## Point defects in crystals that contain copper and their calculated distance to the site's neighbours and density of states near the Fermi level

All distance to the site's neighbours and density of states near the Fermi level values for the 8 point defects in crystals that contain copper below were calculated in CP2K 2026.2 at the PBE level.

\begin{tabular}{lrrrr}
\hline
crystal & crystal structure & defect & mean distance to neighbours (Å) & DOS within 0.4 eV of the Fermi level (states/eV per atom) \\
\hline
CuRu3 & P-6m2 & 25\% Ag & 2.7457 & 0.783 \\
Al4CuIr & I422 & Ru-doped, cell of 24 atoms & 2.5741 & 0.433 \\
CuAgPt & P3m1 & 25\% Au & 2.8191 & 0.420 \\
Al4CuPt & Cmme & In-doped, cell of 36 atoms & 3.1147 & 0.377 \\
CuTe & – & 6.25\% Cl, sheet & 2.5099 & 0.374 \\
Al2Cu & antifluorite & 12.5\% Co & 2.4228 & 0.350 \\
Al6Cu2Pt & P-3m1 & 4.17\% Si & 2.4839 & 0.308 \\
CuAg11Sn4 & Pmm2 & 25\% Ge & 2.9727 & 0.258 \\
\hline
\end{tabular}

The values give no clear sign that the distance to the site's neighbours depends on the density of states near the Fermi level here. Among the entries, CuRu3 with 25% Ag has the highest density of states near the Fermi level at 0.783 states/eV per atom, while CuAg11Sn4 with 25% Ge has the lowest, at 0.258 states/eV per atom.